## Calculated Poisson's ratio, density and Debye temperature for crystals that contain tungsten

This entry gives Poisson's ratio, density and Debye temperature for 11 crystals that contain tungsten. The values come from PET-OMAD-S calculations in UPET.

| crystal | structure | Poisson's ratio | density (g/cm³) | elastic Debye temperature (K) |
|---|---|---|---|---|
| TiWN | Cm | 0.30 | 11.468 | 475.41 |
| TaNbWC3 | I4mm | 0.30 | 12.711 | 506.29 |
| TiTaWC3 | I4mm | 0.27 | 11.960 | 554.56 |
| Ta2WN3 | P-6 | 0.28 | 14.748 | 497.33 |
| W3Mo5N8 | P-6m2 | 0.28 | 11.987 | 602.44 |
| TaW2 | Fmmm | 0.34 | 18.672 | 290.21 |
| HfWO4 | P-1 | 0.32 | 10.935 | 456.58 |
| Ta8W | I4/mmm | 0.42 | 17.276 | 172.29 |
| ZnWPb2O6 | Fm-3m | 0.36 | 9.944 | 311.37 |
| VW | CsCl type | 0.38 | 13.716 | 293.30 |
| V2W2BC3 | Cm | 0.33 | 11.501 | 524.76 |

A higher Debye temperature mostly goes with a lower Poisson's ratio in this table. An example that breaks the trend is V2W2BC3, whose Debye temperature of 524.76 K is higher than the 475.41 K of TiWN, but whose Poisson's ratio of 0.33 is higher than the 0.30 of TiWN. The Poisson's ratio of Ta8W is 0.42, the highest here. The Poisson's ratio of TiTaWC3 is 0.27, the lowest here. The 3 crystals that contain nitrogen have a mean Poisson's ratio of 0.29. The others have a mean Poisson's ratio of 0.34.